Computed formation energy and maximum zone-centre phonon frequency without LO shift for crystals that contain rubidium

Each of the 8 crystals that contain rubidium in the table was calculated with PBE using VASP 6.6.1, and the columns give their formation energy and maximum zone-centre phonon frequency without LO shift.

```
crystal           structure  formation energy (eV/atom)  max. phonon at Γ, no LO shift (cm⁻¹)
RbCuTe               P4/nmm                       -0.49                                114.40
Cs2Rb2PBr              R-3m                       -0.73                                167.42
RbAuSe                 Cmcm                       -0.76                                221.60
Rb2TaNbS6             Fm-3m                       -0.97                                453.70
RbHgCl3    cubic perovskite                       -1.15                                205.56
Rb2PdCl4             P4/mmm                       -1.42                                308.67
Rb2Sn2O3               R-3m                       -1.43                                640.47
RbTaO3                  R3m                       -2.58                                525.40
```

- The maximum zone-centre phonon frequency without LO shift and the formation energy run roughly against each other: a higher maximum zone-centre phonon frequency without LO shift usually comes with a lower formation energy.
- The trend does not hold for RbAuSe and RbHgCl3. With 221.60 cm⁻¹, RbAuSe has the higher maximum zone-centre phonon frequency without LO shift (against 205.56 cm⁻¹ for RbHgCl3), but its formation energy is higher: -0.76 eV/atom against -1.15 eV/atom.
- The maximum zone-centre phonon frequency without LO shift ranges from 114.40 cm⁻¹ for RbCuTe to 640.47 cm⁻¹ for Rb2Sn2O3.